## Hydrogen interstitials: maximum shift of a host atom and defect formation energy

For 13 hydrogen interstitials, the maximum shift of a host atom and defect formation energy were calculated with PBE, using GPAW, and the results are collected in the table.

```
crystal	crystal structure	defect	max. shift of a host atom (Å)	defect formation energy (eV)
SiO2	P4_12_12	H interstitial, cell of 25 atoms	0.041	2.46
BaSr3F8	Pm-3m	H interstitial, cell of 25 atoms	0.016	2.42
AlAs	wurtzite	H interstitial, cell of 37 atoms	0.516	1.80
YTaSi2O8	I-4m2	H interstitial, cell of 37 atoms	0.517	1.66
Si11Ge	C2	H interstitial, cell of 37 atoms	0.487	1.50
PbSe	rock salt	H interstitial, cell of 33 atoms	0.285	1.42
SiGe5	Imm2	H interstitial, cell of 31 atoms	0.496	1.37
Al	fcc	H interstitial, cell of 28 atoms	0.105	0.83
GePb	zinc blende	H interstitial, cell of 33 atoms	0.524	0.82
Hg4Pt	Im-3m	H interstitial, cell of 26 atoms	0.234	0.76
Ge	R-3	H interstitial, +1% biaxial strain in the (0001) plane, cell of 33 atoms	0.474	0.52
TaCu	R-3m	H interstitial, cell of 33 atoms	0.158	-0.16
Nb3Ge	Pm-3n	H interstitial, cell of 33 atoms	0.075	-0.29
```

The maximum shift of a host atom spans from 0.016 Å for the H interstitial in BaSr3F8 to 0.524 Å for the H interstitial in GePb. Between the maximum shift of a host atom and the defect formation energy, no consistent trend can be seen here.